Minimum optical phonon frequency and minimum direct gap for a set of crystals of space group R-3m

The table lists the minimum optical phonon frequency and minimum direct gap of 10 crystals of space group R-3m, calculated with PBEsol in GPAW. The column of mean atomic mass is derived from the formula of each crystal rather than calculated.

```
crystal   mean atomic mass (u)  min. optical phonon at Γ (cm⁻¹)  minimum direct gap (eV)
CaMgS2                    32.1                              177                    3.607
SrMgS2                    44.0                              138                    3.079
NaSbS2                    52.2                               77                    1.152
BaMgS2                    56.4                              109                    2.535
K3Cu3Sb2                  68.9                              −27                    1.169
KNaI2                     79.0                               52                    3.709
Ba2NCl                    81.0                               68                    0.919
CaPbSe2                  101.3                               64                    1.247
AgBiSe2                  118.7                               70                    1.453
CsLaTe2                  131.8                               51                    1.934
```

Of all crystals in the table, CaMgS2 has the highest minimum optical phonon frequency, at 177 cm⁻¹. K3Cu3Sb2 has the lowest, at −27 cm⁻¹. There is a tendency for the mean atomic mass to be lower in crystals whose minimum optical phonon frequency is higher. The trend is broken by AgBiSe2 and K3Cu3Sb2. With 70 cm⁻¹, AgBiSe2 has a higher minimum optical phonon frequency than K3Cu3Sb2 with −27 cm⁻¹, but the mean atomic mass of AgBiSe2 (118.7 u) is higher than that of K3Cu3Sb2 (68.9 u). KNaI2 and CsLaTe2 differ little in minimum optical phonon frequency (52 cm⁻¹ against 51 cm⁻¹) but clearly in mean atomic mass (79.0 u against 131.8 u).

A negative number in the column of phonon frequencies stands for an imaginary frequency. Such a frequency means that this form of the structure is not stable.